**Computed volume per atom and density of crystals of space group P6/mmm**

I ran revPBE+D3(BJ) calculations in VASP for 12 crystals of space group P6/mmm, and the table collects the resulting volume per atom and density. The mean atomic mass in the table is not a calculated result. It follows directly from the formula.

| crystal | volume per atom (Å³) | mean atomic mass (u) | density (g/cm³) |
|---|---|---|---|
| GaIr3Si2 | 15.62 | 117.09 | 12.4 |
| HfB2 | 9.63 | 66.70 | 11.5 |
| TlBi2 | 30.40 | 207.45 | 11.3 |
| Ge | 18.19 | 72.63 | 6.6 |
| ZrAs | 21.13 | 83.07 | 6.5 |
| ZrB2 | 9.90 | 37.61 | 6.3 |
| Ti | 15.74 | 47.87 | 5.0 |
| La2O3 | 22.74 | 65.16 | 4.8 |
| TiB2 | 8.15 | 23.16 | 4.7 |
| Si | 14.01 | 28.09 | 3.3 |
| CaB2 | 11.72 | 20.57 | 2.9 |
| MgB2 | 9.13 | 15.31 | 2.8 |

In most cases, a crystal whose mean atomic mass is higher also has a density that is higher. An example that does not fit is ZrAs against HfB2: 83.07 u against 66.70 u in mean atomic mass, but 6.5 g/cm³ against 11.5 g/cm³ in density, so the density of ZrAs is lower. Heavier atoms do not make ZrAs denser here, because they take up more room than those of HfB2: 21.13 Å³ per atom against 9.63 Å³. Density is mean atomic mass over volume per atom, and in this case the larger volume wins out.